We report the density and volume per atom of 13 crystals that contain gallium. Each value was calculated with PET-OMAD-S, as implemented in UPET.

\begin{tabular}{lrrr}
\hline
crystal & structure & density (g/cm³) & volume per atom (Å³) \\
\hline
AlGa2BP4 & P3m1 & 3.48 & 17.9 \\
GaB3P2N2 & P3m1 & 3.93 & 10.1 \\
Al2GaIn4P7 & R3m & 4.09 & 23.2 \\
Sc2AlGa & Cmmm & 4.20 & 18.5 \\
YSc2Ga2N5 & I-4m2 & 4.73 & 13.6 \\
Y2GaN3 & Cm & 5.35 & 15.0 \\
Ga5Sb2As3 & R3m & 5.43 & 25.0 \\
GaIn3As4 & R3m & 5.51 & 26.9 \\
VGaO2 & R-3m & 5.91 & 10.7 \\
Ga5Te3S2 & I4/mmm & 6.00 & 22.0 \\
GaIn2AsN2 & P3m1 & 6.33 & 17.6 \\
GaIn3N4 & R3m & 6.73 & 14.5 \\
Ga5Hg & P-6m2 & 8.04 & 18.9 \\
\hline
\end{tabular}

In this table, the volume per atom and the density vary largely independently of each other. The density is obtained as mean atomic mass over volume per atom. For masses in u and volumes in Å³, the factor 1.6605 converts the result to g/cm³.